# Table of distance to the site's neighbours and change in volume per atom for point defects in crystals that contain nitrogen

This table holds 9 point defects in crystals that contain nitrogen. For each one it gives the distance to the site's neighbours and change in volume per atom, as calculated with PET-OMat-S in UPET.

| crystal | crystal structure | defect | mean distance to neighbours (Å) | change in volume (%) |
|---|---|---|---|---|
| Al4SbAs2N | Pmm2 | P-doped, cell of 32 atoms | 2.37 | -0.79 |
| Hf4C3N | R-3m | 6.25% Zr | 2.34 | 0.29 |
| AlN | rock salt | S-doped, cell of 32 atoms | 2.22 | 4.50 |
| CrMo3N4 | P-6m2 | W-doped, cell of 32 atoms | 2.18 | 0.15 |
| NbN | NiAs type | V-doped, cell of 36 atoms | 2.17 | -1.08 |
| ScAl3N4 | Pm-3m | 12.5% O | 2.17 | 0.70 |
| AlGa7P6N2 | R3m | C-doped, cell of 48 atoms | 2.12 | 0.12 |
| Sn3N4 | P6_3/m | C-doped, cell of 28 atoms | 2.12 | 1.23 |
| Al2InN3 | Cm | Ge-doped, cell of 36 atoms | 1.92 | 0.25 |

The distance to the site's neighbours ranges from 1.92 Å for Ge-doped Al2InN3 to 2.37 Å for P-doped Al4SbAs2N. Knowing the distance to the site's neighbours of a crystal here does not tell us much about its change in volume per atom.